## Crystals that contain oxygen: minimum direct gaps

The minimum direct gaps of 16 crystals that contain oxygen are shown below. They were computed with Quantum ESPRESSO at the PBEsol+D3(BJ) level. Structure relaxation was done earlier, with PBEsol. The mean atomic mass depends only on the formula. The calculations do not affect it.

\begin{tabular}{lrr}
\hline
crystal & minimum direct gap (eV) & mean atomic mass (u) \\
\hline
SiO2 (I4\_1/amd) & 6.768 & 20.03 \\
SiO2 (P3\_221) & 6.023 & 20.03 \\
SiO2 (C222\_1) & 5.633 & 20.03 \\
CaCO3 (R-3c) & 5.112 & 20.02 \\
LiAsO3 (R-3) & 3.857 & 25.97 \\
KLaO2 (R-3m) & 3.764 & 52.50 \\
SnSiO4 (P2\_1) & 3.156 & 35.13 \\
MgZn2O3 (I4/mmm) & 2.693 & 33.84 \\
NaInO2 (R-3m) & 2.074 & 42.45 \\
InHO2 (Pmn2\_1) & 1.977 & 36.96 \\
SiO2 (fluorite) & 1.914 & 20.03 \\
RbLaAu4O8 (I-4) & 1.648 & 81.45 \\
CsAgO (I4/mmm) & 1.428 & 85.59 \\
NaCu3O2 (R-3m) & 1.314 & 40.94 \\
Rb6CuAuO2 (P-6m2) & 1.067 & 80.53 \\
ZnO (wurtzite) & 0.721 & 40.69 \\
\hline
\end{tabular}

- SiO2 (I4_1/amd) has the largest minimum direct gap in the table (6.768 eV). The smallest belongs to ZnO (0.721 eV).
- Most crystals with a higher mean atomic mass show a smaller minimum direct gap.
- Compare KLaO2 and SiO2 (fluorite). The mean atomic mass is 52.50 u for KLaO2 and 20.03 u for SiO2 (fluorite). The minimum direct gap is 3.764 eV for KLaO2 and 1.914 eV for SiO2 (fluorite). So KLaO2 has the higher mean atomic mass but the larger minimum direct gap.
- The mean minimum direct gap is 4.699 eV for the 5 crystals that contain silicon. It is 2.332 eV for the rest.
- The mean atomic mass of CaCO3 and SiO2 (fluorite) is nearly the same (20.02 u and 20.03 u). Their minimum direct gap values, 5.112 eV and 1.914 eV, are clearly apart.